### Computed layer spacing, density of states near the Fermi level and mean nearest-neighbour distance for sheets that contain selenium

The table below holds the layer spacing, density of states near the Fermi level and mean nearest-neighbour distance of 15 sheets that contain selenium, obtained from LDA calculations performed in SIESTA.

```json
[
  {"crystal": "FeBi2Se4", "form": "2 layers", "layer spacing (Å)": 12.487, "DOS within 0.2 eV of the Fermi level (states/eV per atom)": 0.74, "mean nearest-neighbour distance (Å)": 2.7471},
  {"crystal": "GeTeSe", "form": "2 layers", "layer spacing (Å)": 6.234, "DOS within 0.2 eV of the Fermi level (states/eV per atom)": 0.67, "mean nearest-neighbour distance (Å)": 2.6768},
  {"crystal": "YMoSe3", "form": "2 layers", "layer spacing (Å)": 9.492, "DOS within 0.2 eV of the Fermi level (states/eV per atom)": 0.61, "mean nearest-neighbour distance (Å)": 2.5344},
  {"crystal": "TaPtSeS3", "form": "2 layers", "layer spacing (Å)": 5.674, "DOS within 0.2 eV of the Fermi level (states/eV per atom)": 0.59, "mean nearest-neighbour distance (Å)": 2.4136},
  {"crystal": "ReMo2SeS5", "form": "2 layers", "layer spacing (Å)": 6.047, "DOS within 0.2 eV of the Fermi level (states/eV per atom)": 0.52, "mean nearest-neighbour distance (Å)": 2.3975},
  {"crystal": "TiSnSe4", "form": "3 layers", "layer spacing (Å)": 5.873, "DOS within 0.2 eV of the Fermi level (states/eV per atom)": 0.32, "mean nearest-neighbour distance (Å)": 2.5825},
  {"crystal": "TaSbSe4", "form": "2 layers", "layer spacing (Å)": 6.099, "DOS within 0.2 eV of the Fermi level (states/eV per atom)": 0.30, "mean nearest-neighbour distance (Å)": 2.6011},
  {"crystal": "TiSe2", "form": "3 layers", "layer spacing (Å)": 5.865, "DOS within 0.2 eV of the Fermi level (states/eV per atom)": 0.29, "mean nearest-neighbour distance (Å)": 2.5330},
  {"crystal": "HfPtTe2Se2", "form": "2 layers", "layer spacing (Å)": 6.165, "DOS within 0.2 eV of the Fermi level (states/eV per atom)": 0.28, "mean nearest-neighbour distance (Å)": 2.6077},
  {"crystal": "TiPtTe2Se2", "form": "3 layers", "layer spacing (Å)": 5.919, "DOS within 0.2 eV of the Fermi level (states/eV per atom)": 0.27, "mean nearest-neighbour distance (Å)": 2.5429},
  {"crystal": "TiSeS", "form": "4 layers", "layer spacing (Å)": 5.718, "DOS within 0.2 eV of the Fermi level (states/eV per atom)": 0.25, "mean nearest-neighbour distance (Å)": 2.4358},
  {"crystal": "ZrTeSe", "form": "3 layers", "layer spacing (Å)": 6.319, "DOS within 0.2 eV of the Fermi level (states/eV per atom)": 0.23, "mean nearest-neighbour distance (Å)": 2.7349},
  {"crystal": "HfTeSe", "form": "4 layers", "layer spacing (Å)": 6.206, "DOS within 0.2 eV of the Fermi level (states/eV per atom)": 0.21, "mean nearest-neighbour distance (Å)": 2.7068},
  {"crystal": "ZrSnSe2S2", "form": "2 layers", "layer spacing (Å)": 5.949, "DOS within 0.2 eV of the Fermi level (states/eV per atom)": 0.20, "mean nearest-neighbour distance (Å)": 2.5694},
  {"crystal": "Sn2TeSeS2", "form": "2 layers", "layer spacing (Å)": 5.871, "DOS within 0.2 eV of the Fermi level (states/eV per atom)": 0.14, "mean nearest-neighbour distance (Å)": 2.6635}
]
```

The mean nearest-neighbour distance spans from 2.3975 Å for ReMo2SeS5 to 2.7471 Å for FeBi2Se4. A larger layer spacing mostly goes with a larger mean nearest-neighbour distance. The trend does not hold for YMoSe3 and Sn2TeSeS2. Although the layer spacing of YMoSe3 is larger (9.492 Å versus 5.871 Å), its mean nearest-neighbour distance, 2.5344 Å, is smaller than that of Sn2TeSeS2, 2.6635 Å.